## Reading a table of crystals of four elements: formation energy, density and mean nearest-neighbour distance

Consider the following 9 crystals of four elements. Their formation energy, density and mean nearest-neighbour distance were calculated using VASP at the PBEsol level, and the results are given in the table. The mean atomic mass column is obtained from the formula alone, not from the computed results.

| crystal | structure | mean atomic mass (u) | formation energy (eV/atom) | density (g/cm³) | mean nearest-neighbour distance (Å) |
|---|---|---|---|---|---|
| AlBPN | I2_12_12_1 | 20.69 | −0.50 | 3.1 | 1.80 |
| MgCd4Se4S | Imm2 | 82.19 | −0.71 | 5.0 | 2.58 |
| In2CdSe3S | P1 | 87.29 | −0.55 | 5.3 | 2.54 |
| Ga3SbPN | P3m1 | 62.65 | −0.02 | 5.3 | 2.21 |
| ScGa3In2N6 | Cm | 47.32 | −0.56 | 6.0 | 1.99 |
| VCrCN | Cm | 32.24 | −0.53 | 6.3 | 2.00 |
| NbPb2PO6 | Pmm2 | 63.43 | −1.77 | 7.6 | 1.95 |
| MnFeNi5Pd | P4/mmm | 63.83 | −0.07 | 9.3 | 2.47 |
| AlGaW4C2 | P-6m2 | 107.01 | 0.00 | 13.6 | 2.27 |

Crystals with a higher mean atomic mass tend, on the whole, to have a larger mean nearest-neighbour distance as well. Compare NbPb2PO6 with VCrCN. The mean atomic mass of NbPb2PO6 is higher (63.43 u against 32.24 u), while its mean nearest-neighbour distance is smaller (1.95 Å against 2.00 Å). Compare NbPb2PO6 and MnFeNi5Pd. Their mean atomic masses are nearly equal (63.43 u and 63.83 u), whereas the mean nearest-neighbour distance is 1.95 Å for the one and 2.47 Å for the other.